Calculations with PET-MAD-S 1.6 in UPET have given us the Young's modulus, bulk modulus and formation energy of 11 crystals that contain silicon, which are set out in the table below.

| crystal | Young's modulus (GPa) | bulk modulus (GPa) | formation energy (eV/atom) |
|---|---|---|---|
| TaSi7C8 (R3m) | 365.8 | 205 | −0.2591 |
| Sr3CdSiGe4 (Cm) | 65.0 | 47 | −0.4784 |
| Si2Sn (Cm) | 94.2 | 66 | 0.1330 |
| ZrWSi4 (C2/m) | 237.3 | 142 | −0.3197 |
| Zr2NbSiN2 (Cm) | 118.3 | 118 | −0.9282 |
| Si2GeSn2C3 (Cm) | 122.9 | 101 | 0.5828 |
| BaSrSi4 (C222_1) | 77.8 | 56 | −0.4267 |
| SiSnPb (Cm) | 56.1 | 46 | 0.2759 |
| Mg2SiGeN4 (Pc) | 252.3 | 167 | −1.0788 |
| Si8Ge7C (Pm) | 132.1 | 85 | 0.1348 |
| Li4La4SiGe5 (Cm) | 94.7 | 57 | −0.7954 |

Among these crystals, Si2GeSn2C3 has the highest formation energy, at 0.5828 eV/atom, while Mg2SiGeN4 has the lowest, at −1.0788 eV/atom. The formation energy and the bulk modulus do not appear to be connected in any clear way for these crystals.